Ionisation energy, band gap and electron affinity across films that contain silicon

This page collects 9 films that contain silicon together with their ionisation energy, band gap and electron affinity, which we calculated with PW91 using GPAW 26.7.0. These calculations start from structures that had already been relaxed with PBE.

```
crystal	crystal structure	film	ionisation energy (eV)	band gap (eV)	electron affinity (eV)
SiGeO4(110)	C222_1	10.2 Å	8.401	3.96	4.441
SiO2(001)	rutile	5.4 Å	7.599	4.27	3.333
Si3N4(0001)	P6_3/m	5.9 Å	6.203	2.27	3.938
ZnSiP2(110)	I-42d	5.7 Å	5.531	0.35	5.182
Si15Sb2N18(0001)	–	7 Å, Sb at the surface	5.258	1.47	3.785
Si5Sn(11-20)	P3m1	8.0 Å, H-capped	4.768	1.21	3.558
Si3Ge4C(11-20)	P3m1	7.6 Å	4.740	0.34	4.403
SiGe(110)	zinc blende	6.0 Å, H-capped	4.698	1.65	3.048
SiSn(11-20)	R-3m	8.5 Å, H-capped	4.458	0.85	3.609
```

- SiO2(001) shows the largest band gap in this set, 4.27 eV, and Si3Ge4C(11-20) the smallest, 0.34 eV.
- On the whole, the ionisation energy follows the band gap: where the band gap is larger, the ionisation energy tends to be higher too.
- The tendency does not hold for SiGe(110) and ZnSiP2(110). Although the band gap of SiGe(110) is larger (1.65 eV against 0.35 eV), its ionisation energy is lower than that of ZnSiP2(110) (4.698 eV against 5.531 eV).
- A further exception is found in SiSn(11-20) and Si3Ge4C(11-20), where SiSn(11-20) has the larger band gap of the two (0.85 eV versus 0.34 eV) while its ionisation energy (4.458 eV) is lower than that of Si3Ge4C(11-20) (4.740 eV).